For 8 crystals of four elements, effective electron mass and effective hole mass were calculated with PBEsol+D3(BJ), using SIESTA 5.4.2. The results are tabulated below. Before this step, each structure was relaxed with PBEsol.

```
crystal,structure,electron mass (mₑ),hole mass (mₑ)
Zn3Cd4HgTe8,C2,0.057,0.14
AlGa6InN8,Cm,0.165,0.52
Al2GaIn2As5,R3m,0.037,0.09
Al3Ga2InAs6,P1,0.072,0.16
Mg2Al3InO8,Cm,0.338,3.46
Mg2SiSnN4,I-4,0.260,1.05
GaBSbP,P3m1,0.318,0.24
MgZnCd3Te5,R3m,0.087,0.21
```

A larger effective hole mass generally goes with a larger effective electron mass, though not in every case. An exception: AlGa6InN8 has a larger effective hole mass than GaBSbP (0.52 mₑ, 0.24 mₑ), while its effective electron mass of 0.165 mₑ is smaller than the 0.318 mₑ of GaBSbP. Effective electron mass ranges from 0.037 mₑ for Al2GaIn2As5 to 0.338 mₑ for Mg2Al3InO8.

Calculations of this kind leave open whether each crystal can be made. Some of them exist only on paper.